The table below lists the Debye temperature, density, elastic constant C33 and longitudinal speed of sound of 15 crystals that contain nitrogen. I calculated all values with PBEsol in the unnamed plane-wave code.

```
crystal            elastic Debye temperature (K)  density (g/cm³)  C33 (GPa)  longitudinal speed of sound (km/s)
TiNbMo2N4 (P3m1)                          791.12              8.1        755                               8.785
Ti4CN2 (I4/mmm)                           775.44              5.1        436                               9.092
Sc3AlInN5 (R3m)                           741.63              5.3        427                               8.556
ZrMoN2 (P-3m1)                            721.04              8.2        714                               8.246
VWN2 (P-3m1)                              716.87             11.9        867                               7.730
Ge5SnN8 (R-3m)                            712.67              6.7        467                               7.899
Nb2VCN2 (I4mm)                            710.29              7.6        687                               8.398
Zr2NbCN2 (P3m1)                           704.84              7.5        465                               8.247
ZrVN (P4/nmm)                             641.64              6.9        445                               7.796
Nb4CN2 (I-4m2)                            637.14              8.2        570                               7.817
Zr2HfTaN4 (P-6m2)                         583.28             11.0        568                               6.878
W3MoN4 (P-6m2)                            527.48             14.6        753                               6.535
ZrGeN2 (P4/mmm)                           507.38              6.7        359                               6.735
Ta3MoN2 (P3m1)                            405.84             14.3        453                               5.561
AcN (wurtzite)                            165.79              8.3         82                               3.555
```

If I sort the table by density, W3MoN4 comes out on top at 14.6 g/cm³ and Ti4CN2 at the bottom at 5.1 g/cm³. Crystals with a higher density mostly turn out to have a lower longitudinal speed of sound.

The rule does not hold for ZrMoN2 compared with ZrGeN2. Its density is higher (8.2 g/cm³ versus 6.7 g/cm³), but its longitudinal speed of sound is higher (8.246 km/s versus 6.735 km/s). TiNbMo2N4 and Ge5SnN8 also go against the trend. With 8.1 g/cm³, the density of TiNbMo2N4 is higher than the 6.7 g/cm³ of Ge5SnN8, but its longitudinal speed of sound is higher, at 8.785 km/s compared with 7.899 km/s. I find Nb4CN2 and AcN close in density (8.2 g/cm³ and 8.3 g/cm³) but well apart in longitudinal speed of sound (7.817 km/s and 3.555 km/s).